Below are 12 crystals of two elements with their volume per atom and density, as calculated using VASP with MS-PBEl. Mean atomic masses were derived from the formulas, not obtained from the calculations.

| crystal | structure | volume per atom (Å³) | mean atomic mass (u) | density (g/cm³) |
|---|---|---|---|---|
| MnB2 | P6/mmm | 7.55 | 25.5 | 5.6 |
| FeSi | CsCl type | 10.23 | 42.0 | 6.8 |
| Ni3Si | Cu3Au type | 10.38 | 51.0 | 8.2 |
| MnSi | CsCl type | 10.62 | 41.5 | 6.5 |
| Ni3Ge | Cu3Au type | 10.98 | 62.2 | 9.4 |
| Cu3As | Pm-3n | 12.87 | 66.4 | 8.6 |
| Hf3N2 | R-3m | 13.76 | 112.7 | 13.6 |
| BAs | wurtzite | 13.86 | 42.9 | 5.1 |
| AlPt | CsCl type | 14.36 | 111.0 | 12.8 |
| Si3Sn | R3m | 23.69 | 50.7 | 3.6 |
| ZrTe | Pnma | 24.36 | 109.4 | 7.5 |
| InSb | Cmcm | 27.94 | 118.3 | 7.0 |

The largest volume per atom in the table belongs to InSb (27.94 Å³), the smallest to MnB2 (7.55 Å³). Crystals with a larger volume per atom mostly have a higher mean atomic mass as well, though not in every case. One exception: BAs has the larger volume per atom (13.86 Å³ against 10.98 Å³ for Ni3Ge), yet its mean atomic mass (42.9 u) is lower than that of Ni3Ge (62.2 u). For Hf3N2 and BAs, volume per atom is almost identical at 13.76 Å³ and 13.86 Å³, whereas mean atomic mass differs clearly, at 112.7 u and 42.9 u.